**Calculated formation energy, mean nearest-neighbour distance and density of crystals of space group P4/mmm**

Calculations with SevenNet-l3i5, carried out in SevenNet 0.13.0, provide the formation energy, mean nearest-neighbour distance and density of the 9 crystals of space group P4/mmm listed below. The values of mean atomic mass were taken from the formulas and are not outputs of the calculations.

```
crystal	mean atomic mass (u)	formation energy (eV/atom)	mean nearest-neighbour distance (Å)	density (g/cm³)
Zr3TiO8	37.46	-3.1228	2.189	5.702
BaSrTi2O6	41.67	-3.1124	2.158	5.447
Sr2TaAlO6	47.92	-3.0208	2.103	6.420
BaSrTi2S6	51.30	-1.5833	2.598	3.814
BaSrTi2Se6	79.45	-1.3870	2.733	5.085
ZrTaC2	74.05	-0.7455	2.284	10.171
InPt5P	160.17	-0.4500	2.563	16.434
HgCdSe2	117.74	-0.2635	2.892	8.084
Fe2CoPt	91.43	-0.1931	2.601	12.190
```

As a rule, though not without exceptions, the crystals with the higher formation energy are also those with the higher density. One exception is BaSrTi2S6, compared with Zr3TiO8. Although the formation energy of BaSrTi2S6 is higher (−1.5833 eV/atom against −3.1228 eV/atom), its density (3.814 g/cm³) is lower than that of Zr3TiO8 (5.702 g/cm³). Separating the 4 crystals that contain titanium from the rest gives mean densities of 5.012 g/cm³ and 10.660 g/cm³, respectively.